For 9 crystals of space group Pmn2_1, the table gives the density of states near the Fermi level, degree of spin polarisation near the Fermi level and net spin moment per atom as calculated with r2SCAN in VASP. The calculations use structures previously relaxed with PBEsol. The mean atomic mass follows from the formula and is not a calculated result.

```
crystal  DOS within 0.2 eV of the Fermi level (states/eV per atom)  degree of spin polarisation (%)  net moment per atom (μB)  mean atomic mass (u)
MgCuO2                                                         0.4                             95.9                       0.2                  30.0
TiMnSi2                                                        0.6                             30.4                       0.5                  39.7
Mn2GeB                                                         0.5                             19.9                       1.1                  48.3
ZrMnSi2                                                        0.6                             36.8                       0.5                  50.6
VTeO                                                           0.3                             73.2                       0.5                  64.8
VNiAs2                                                         0.4                             58.2                       0.3                  64.9
VCoAs2                                                         0.1                              8.7                       0.5                  64.9
HfMnSi2                                                        0.6                             40.5                       0.5                  72.4
FeBiBr                                                         0.5                             10.1                       0.8                 114.9
```

The crystals with a larger net spin moment per atom mostly have a lower degree of spin polarisation near the Fermi level. One exception is Mn2GeB, whose net spin moment per atom (1.1 μB) is larger than that of VCoAs2 (0.5 μB) while its degree of spin polarisation near the Fermi level (19.9 %) is higher than that of VCoAs2 (8.7 %). The degree of spin polarisation near the Fermi level is highest for MgCuO2 (95.9 %) and lowest for VCoAs2 (8.7 %).